For 12 films that contain gallium, the table lists the density of states near the Fermi level, surface energy and work function as computed with PBE. I ran all calculations in VASP.

```
crystal             crystal structure    film  DOS within 0.2 eV of the Fermi level (states/eV per atom)  surface energy (J/m²)  work function (eV)
GaSe(10-10)                 NiAs type  16.3 Å                                                       0.30                  0.267               4.840
Ga3Pd7(010)                      C2/m   4.1 Å                                                       0.47                  1.339               4.710
GaAlSb2(010)                       Cm   8.2 Å                                                       0.33                  0.372               4.385
TiGa3(100)                     I4/mmm   7.6 Å                                                       0.77                  1.418               4.341
TaNbGa6(110)                     Cmme   6.9 Å                                                       0.59                  1.247               4.314
Ti2AlGa(110)                     Pmmm   9.3 Å                                                       1.13                  1.618               4.286
Mn3Ga2InNi6(10-10)              P-3m1  10.8 Å                                                       0.70                  1.658               4.279
LiYGa4(11-20)                   P-6m2   6.5 Å                                                       0.63                  1.013               4.172
Ga3Ge2(10-11)                    R-3m   7.9 Å                                                       0.41                  0.345               4.130
Ga2Au(111)               antifluorite   7.2 Å                                                       0.41                  0.570               4.059
Sc4GaIn(11-20)                  P-6m2   7.4 Å                                                       1.35                  1.157               3.801
Zr3Ga2(100)                    P4/mbm  11.0 Å                                                       1.32                  1.972               3.695
```

As a rule, though not without exceptions, the crystals with a higher surface energy are also those whose density of states near the Fermi level is higher. An exception is found for Mn3Ga2InNi6(10-10) and Sc4GaIn(11-20): the surface energy of Mn3Ga2InNi6(10-10) is higher (1.658 J/m² against 1.157 J/m²), yet its density of states near the Fermi level is lower (0.70 states/eV per atom against 1.35 states/eV per atom). Ga3Pd7(010) is a further exception: its surface energy is higher than that of LiYGa4(11-20) (1.339 J/m² against 1.013 J/m²), yet its density of states near the Fermi level is lower than that of LiYGa4(11-20) (0.47 states/eV per atom against 0.63 states/eV per atom).